We calculated the density of states near the Fermi level and surface energy of 17 films that contain titanium with PBEsol, using VASP. The results are collected in the table.

```
crystal           crystal structure    film  DOS within 0.2 eV of the Fermi level (states/eV per atom)  surface energy (J/m²)
TiMo(110)                 CsCl type   6.6 Å                                                      1.305                  2.330
TiGe2(100)                     Fddd   3.7 Å                                                      0.673                  1.643
Ti3SeS2(010)                     Cm   4.9 Å                                                      0.926                  1.578
HfTiSi2(100)                 Pmn2_1   3.7 Å                                                      0.726                  2.186
TiO(11-20)                  WC type   8.4 Å                                                      0.756                  2.445
TiNbSi4(100)                   Pmma   5.4 Å                                                      0.435                  1.804
Ti2SeS(100)                    Imm2   8.2 Å                                                      0.848                  1.650
TiAl2(100)                     Cmmm   5.9 Å                                                      0.708                  1.904
TiH2(110)                  fluorite  13.9 Å                                                      0.542                  1.905
TiNbCu2(100)                   P2/m   4.8 Å                                                      1.375                  2.341
TiW2CN2(11-20)                P-6m2   5.7 Å                                                      0.687                  3.579
TiAu4(001)                     I4/m   4.0 Å                                                      0.672                  1.605
TiVGe4(110)                    F222   8.5 Å                                                      0.831                  1.834
Hf4TiC5(100)                   C2/m   4.6 Å                                                      0.809                  4.447
Ti2NbN3(10-10)                P-3m1  10.4 Å                                                      0.445                  2.773
LiTi2O4(010)                   Imm2   8.0 Å                                                      0.306                  0.756
TiV3Al2C2(11-20)               P3m1   7.3 Å                                                      0.681                  3.002
```

The density of states near the Fermi level does not follow the surface energy in any clear way here. The 3 crystals that contain carbon have a mean surface energy of 3.676 J/m². For the others, the mean is 1.911 J/m².